The table lists the mean nearest-neighbour distance and density of 7 crystals of space group Pm, calculated with SevenNet-l3i5 in SevenNet 0.13.0. The calculations do not produce the mean atomic mass. It follows from the formula.

| crystal | mean atomic mass (u) | mean nearest-neighbour distance (Å) | density (g/cm³) |
|---|---|---|---|
| ZnHgS2O8 | 38.2 | 1.6045 | 4.97 |
| Si4Ge11Sn | 64.4 | 2.4462 | 4.53 |
| Pd5Pt3Si8 | 83.9 | 2.4459 | 9.12 |
| Ni3Ag2PdSn2 | 92.0 | 2.6852 | 9.77 |
| Mg3Zn5O8 | 33.0 | 1.9942 | 4.44 |
| Co2NiPtSi4 | 60.5 | 2.2965 | 7.86 |
| NbSi5SnC5 | 34.3 | 1.9339 | 4.26 |

Of all entries, Ni3Ag2PdSn2 has the largest mean nearest-neighbour distance, at 2.6852 Å, and ZnHgS2O8 the smallest mean nearest-neighbour distance, at 1.6045 Å. As a rule, the mean atomic mass is higher where the mean nearest-neighbour distance is larger. Compare Mg3Zn5O8 with ZnHgS2O8: the mean nearest-neighbour distance is 1.9942 Å for Mg3Zn5O8 and 1.6045 Å for ZnHgS2O8, while the mean atomic mass is 33.0 u and 38.2 u. So the crystal with the larger mean nearest-neighbour distance here has the lower mean atomic mass.